Calculated band gap and electron affinity of films with (110) faces

The following table holds the band gap and electron affinity of 14 films with (110) faces. All values come from calculations with PBE+D3(BJ) in VASP 6.6.1. A relaxation with PBEsol precedes these calculations and fixes the structures.

\begin{tabular}{lrrrr}
\hline
crystal & crystal structure & film & band gap (eV) & electron affinity (eV) \\
\hline
Sn2SeS3(110) & Imm2 & 15.7 Å & 0.6 & 5.3 \\
BP(110) & zinc blende & 19.2 Å & 0.4 & 5.1 \\
InAs(110) & zinc blende & 6.4 Å & 0.4 & 4.5 \\
SiO2(110) & I-42d & 8.8 Å & 3.7 & 4.5 \\
CdSe(110) & zinc blende & 12.9 Å & 1.2 & 4.5 \\
In2AsP(110) & – & 9 Å, P at the surface & 0.9 & 4.2 \\
GaAs(110) & zinc blende & 12.1 Å & 0.9 & 4.0 \\
GeSn(110) & zinc blende & 8.6 Å, H-capped & 0.7 & 3.7 \\
ZnTe(110) & zinc blende & 19.3 Å & 1.6 & 3.5 \\
BeO(110) & P4\_2/mnm & 11.4 Å & 1.6 & 3.4 \\
SiC(110) & zinc blende & 7.7 Å, H-capped & 2.1 & 3.1 \\
KNaLi2Te2(110) & Pmma & 7.0 Å & 1.8 & 2.6 \\
Na2BrCl(110) & P4/mmm & 11.5 Å & 4.7 & 1.9 \\
C(110) & diamond & 10.1 Å, H-capped & 2.1 & 1.0 \\
\hline
\end{tabular}

Sorting by electron affinity, we find that the band gap mostly falls as the electron affinity rises. SiO2(110) departs from this tendency. Its electron affinity is larger than that of ZnTe(110) (4.5 eV against 3.5 eV), but its band gap is larger (3.7 eV against 1.6 eV). For the 3 crystals that contain arsenic, the mean band gap is 0.7 eV, compared with 1.9 eV for the rest.